Calculations with WC in FLEUR MaX-R8.1 yielded the density of states near the Fermi level and Fermi velocity of 11 crystals of space group R-3m, which are listed below. These calculations were performed on structures relaxed earlier with PBEsol. The mean atomic mass listed in the table follows from the composition and requires no calculation.

```
crystal  DOS within 0.2 eV of the Fermi level (states/eV per atom)  mean atomic mass (u)  mean Fermi velocity (×10⁵ m/s)
In2TeS                                                        0.47                 97.32                             7.5
TaWC2                                                         0.38                 97.20                             7.4
Fe3Pt                                                         0.94                 90.65                             3.0
ZrWN2                                                         0.46                 75.77                             6.2
TaMoC2                                                        0.44                 75.23                             5.9
TaCrC2                                                        0.55                 64.24                             3.5
AlInP2                                                        0.47                 50.94                             5.8
ZrCrN2                                                        0.21                 42.81                             6.2
TiCuO2                                                        0.56                 35.85                             3.0
Al3Ni                                                         0.28                 34.91                             7.1
LiMoO2                                                        0.25                 33.72                             6.7
```

Replacing one element by the next member of its group raises the Fermi velocity each time: TaCrC2 3.5 ×10⁵ m/s, TaMoC2 5.9 ×10⁵ m/s, TaWC2 7.4 ×10⁵ m/s. Crystals with a higher density of states near the Fermi level tend to have a lower Fermi velocity. One departure from the trend involves In2TeS and ZrCrN2: In2TeS has the higher density of states near the Fermi level of the two (0.47 states/eV per atom versus 0.21 states/eV per atom) but the higher Fermi velocity (7.5 ×10⁵ m/s versus 6.2 ×10⁵ m/s).